**Table of lattice thermal conductivity at 300 K and mean nearest-neighbour distance for crystals of space group P3m1**

The following lattice thermal conductivity at 300 K and mean nearest-neighbour distance of 15 crystals of space group P3m1 come from calculations I ran in UPET 0.3.1 with PET-OMat-S+D3(BJ). I did not calculate the mean atomic mass. It follows from the chemical formula.

<table>
<tr><th>crystal</th><th>mean atomic mass (u)</th><th>lattice thermal conductivity at 300 K (W/(m K))</th><th>mean nearest-neighbour distance (Å)</th></tr>
<tr><td>Al5GaN6</td><td>24.1</td><td>133.3</td><td>1.8971</td></tr>
<tr><td>Zn2BeS3</td><td>39.3</td><td>22.3</td><td>2.2048</td></tr>
<tr><td>Al2AsP</td><td>40.0</td><td>47.6</td><td>2.3876</td></tr>
<tr><td>Ga7InN8</td><td>44.7</td><td>90.2</td><td>1.9637</td></tr>
<tr><td>Ga5InN6</td><td>45.6</td><td>85.5</td><td>1.9661</td></tr>
<tr><td>Zn2CdO3</td><td>48.5</td><td>9.9</td><td>2.0102</td></tr>
<tr><td>Ga5InP6</td><td>54.1</td><td>40.5</td><td>2.3757</td></tr>
<tr><td>Al5GaAs6</td><td>54.5</td><td>41.2</td><td>2.4547</td></tr>
<tr><td>GaAlAs2</td><td>61.6</td><td>35.4</td><td>2.4548</td></tr>
<tr><td>Zn3TeS2</td><td>64.6</td><td>7.9</td><td>2.3744</td></tr>
<tr><td>Zn2TeS</td><td>72.6</td><td>7.2</td><td>2.4133</td></tr>
<tr><td>Ga5InAs6</td><td>76.1</td><td>13.6</td><td>2.4791</td></tr>
<tr><td>Al5GaSb6</td><td>77.9</td><td>27.5</td><td>2.6618</td></tr>
<tr><td>Zn2CdSe3</td><td>80.0</td><td>4.3</td><td>2.4810</td></tr>
<tr><td>Ga5InSb6</td><td>99.5</td><td>6.0</td><td>2.6740</td></tr>
</table>

Where the lattice thermal conductivity at 300 K is higher, the mean atomic mass tends to be lower. The tendency does not hold for Al5GaAs6 and Zn2BeS3. Although Al5GaAs6 has the higher lattice thermal conductivity at 300 K, 41.2 W/(m K) compared with 22.3 W/(m K), its mean atomic mass of 54.5 u is higher than the 39.3 u of Zn2BeS3. Of all entries, Al5GaN6 shows the highest lattice thermal conductivity at 300 K (133.3 W/(m K)) and Zn2CdSe3 the lowest (4.3 W/(m K)). I find a mean lattice thermal conductivity at 300 K of 103.0 W/(m K) for the 3 crystals that contain nitrogen and of 21.9 W/(m K) for the remainder.